Films with (100) faces and their work function and density of states near the Fermi level

We calculated the work function and density of states near the Fermi level of 9 films with (100) faces with PBEsol in GPAW 26.7.0. The results are collected in the table below. The structures used here are not relaxed with the same method. They were relaxed earlier with PBE.

```
crystal         crystal structure    film  work function (eV)  DOS within 0.2 eV of the Fermi level (states/eV per atom)
Y2AlGe2Sn(100)               C2/m  20.8 Å                 3.1                                                        0.4
Al2Cd(100)                 I4/mmm   7.6 Å                 4.1                                                        0.4
TiGa3(100)                 I4/mmm   7.6 Å                 4.5                                                        0.8
SrNi2Ge2(100)              I4/mmm   6.3 Å                 3.7                                                        0.5
TaVSe4(100)                  Cmmm   8.7 Å                 5.2                                                        0.5
ScAuGe(100)                P4/nmm   4.8 Å                 3.8                                                        0.7
CoMo2S4(100)                 C2/m  11.3 Å                 3.9                                                        0.6
CoAuSi2(100)               Pmn2_1  10.5 Å                 4.6                                                        0.5
In2Au(100)                 P4/nmm   5.3 Å                 4.1                                                        0.4
```

There is no clear trend linking the work function to the density of states near the Fermi level in this set of crystals. Averaged over the 3 crystals that contain germanium, the work function is 3.5 eV. Averaged over the rest, it is 4.4 eV. TaVSe4(100) has the largest work function, 5.2 eV. Y2AlGe2Sn(100) has the smallest, 3.1 eV.